# Band gap, electron affinity and ionisation energy in a set of films with (11-20) faces

Quantum ESPRESSO 7.5 was used with PW91 for all entries. The table holds band gap, electron affinity and ionisation energy. It covers 6 films with (11-20) faces. The geometries were not relaxed in this step. They had been relaxed with PBE before.

```
crystal          crystal structure             film  band gap (eV)  electron affinity (eV)  ionisation energy (eV)
CsKBr2(11-20)                 R-3m            5.0 Å           4.04                     1.7                     5.7
NaBiTeSe(11-20)                R3m            8.7 Å           1.38                     3.6                     4.9
Si5Ge(11-20)                  P3m1  7.8 Å, H-capped           1.25                     3.5                     4.8
Mg2AsI(11-20)                  R3m           11.2 Å           1.23                     3.7                     5.0
Cd2AsCl(11-20)                P3m1            9.0 Å           0.76                     4.4                     5.2
In2PN(11-20)                  P3m1            7.8 Å           0.63                     4.7                     5.3
```

The band gap and the electron affinity tend to move in opposite directions. A larger band gap usually comes with a smaller electron affinity. Not every pair fits. NaBiTeSe(11-20) has the larger band gap, 1.38 eV compared with 1.25 eV for Si5Ge(11-20). Its electron affinity, 3.6 eV, is larger than the 3.5 eV of Si5Ge(11-20). The top value of the band gap belongs to CsKBr2(11-20): 4.04 eV. The bottom value belongs to In2PN(11-20): 0.63 eV.